# Calculation results for crystals of two elements, volume per atom and density

Calculations with r2SCAN in VASP 6.6.1 gave the volume per atom and density of 13 crystals of two elements. These values are collected in the table. The mean atomic mass was worked out from the formula. The calculations did not produce it.

| crystal | structure | mean atomic mass (u) | volume per atom (Å³) | density (g/cm³) |
|---|---|---|---|---|
| CoW | rock salt | 121.4 | 14.16 | 14.23 |
| Au2Bi | cubic Laves | 201.0 | 21.57 | 15.47 |
| WS | rock salt | 108.0 | 16.21 | 11.06 |
| WS | CsCl type | 108.0 | 14.07 | 12.74 |
| AgI | zinc blende | 117.4 | 35.43 | 5.50 |
| Sr2Y | cubic Laves | 88.0 | 46.49 | 3.15 |
| PbSe | rock salt | 143.1 | 29.42 | 8.08 |
| CdTe | Imm2 | 120.0 | 35.25 | 5.65 |
| InSe | P6/mmm | 96.9 | 27.26 | 5.90 |
| KCl | P6/mmm | 37.3 | 33.97 | 1.82 |
| CaSe | rock salt | 59.5 | 26.25 | 3.77 |
| MnPt2 | Pn-3m | 148.4 | 22.02 | 11.19 |
| Sn3O | Cu3Au type | 93.0 | 21.53 | 7.17 |

Crystals with a higher density mostly have a smaller volume per atom. Au2Bi and WS (rock salt) break the tendency. With 15.47 g/cm³, the density of Au2Bi is higher than the 11.06 g/cm³ of WS (rock salt). Its volume per atom, 21.57 Å³, is larger than the 16.21 Å³ of WS (rock salt). Density is mean atomic mass divided by volume per atom. Au2Bi has the larger volume per atom. Its mean atomic mass is also higher, 201.0 u against 108.0 u for WS (rock salt). The mass difference is large enough to make Au2Bi the denser crystal. The tendency fails for AgI and KCl too. With 5.50 g/cm³ against 1.82 g/cm³, AgI has the higher density. Its volume per atom, 35.43 Å³, is larger than the 33.97 Å³ found for KCl. The larger volume per atom belongs to AgI. So does the higher density. Heavier atoms explain this: 117.4 u on average for AgI, 37.3 u for KCl. Density equals mean atomic mass over volume per atom. The crystals that contain tungsten number 3. They have a mean volume per atom of 14.81 Å³. For the rest it is 29.92 Å³. In volume per atom, Sr2Y leads the table with 46.49 Å³. WS (CsCl type) comes last with 14.07 Å³.